Computed volume per atom, density of states near the Fermi level and density for crystals that contain boron

Using the unnamed code at the r2SCAN+D3(BJ) level, we obtained the volume per atom, density of states near the Fermi level and density of 7 crystals that contain boron, as listed below.

\begin{tabular}{lrrrr}
\hline
crystal & structure & volume per atom (Å³) & DOS within 0.2 eV of the Fermi level (states/eV per atom) & density (g/cm³) \\
\hline
AlB3SbN3 & Pmm2 & 12.79 & 0.107 & 3.6 \\
TaNb3B4 & Pm-3m & 12.04 & 0.205 & 8.7 \\
MoB & I4\_1/amd & 10.17 & 0.307 & 8.7 \\
GaBSbN & P-6m2 & 18.96 & 0.051 & 4.7 \\
ScB2 & P6/mmm & 9.92 & 0.278 & 3.7 \\
ScB3N4 & Imm2 & 10.56 & 0.133 & 2.6 \\
NbB2 & P6/mmm & 9.12 & 0.317 & 7.0 \\
\hline
\end{tabular}

At 18.96 Å³, the volume per atom of GaBSbN is the largest in the table. That of NbB2, 9.12 Å³, is the smallest. Crystals with a larger volume per atom tend to have a lower density of states near the Fermi level. Exceptions do occur. TaNb3B4 has a larger volume per atom than ScB3N4 (12.04 Å³ against 10.56 Å³), yet its density of states near the Fermi level is higher (0.205 states/eV per atom against 0.133 states/eV per atom). For the 3 entries that contain nitrogen, the mean volume per atom is 14.10 Å³, against 10.31 Å³ for the others.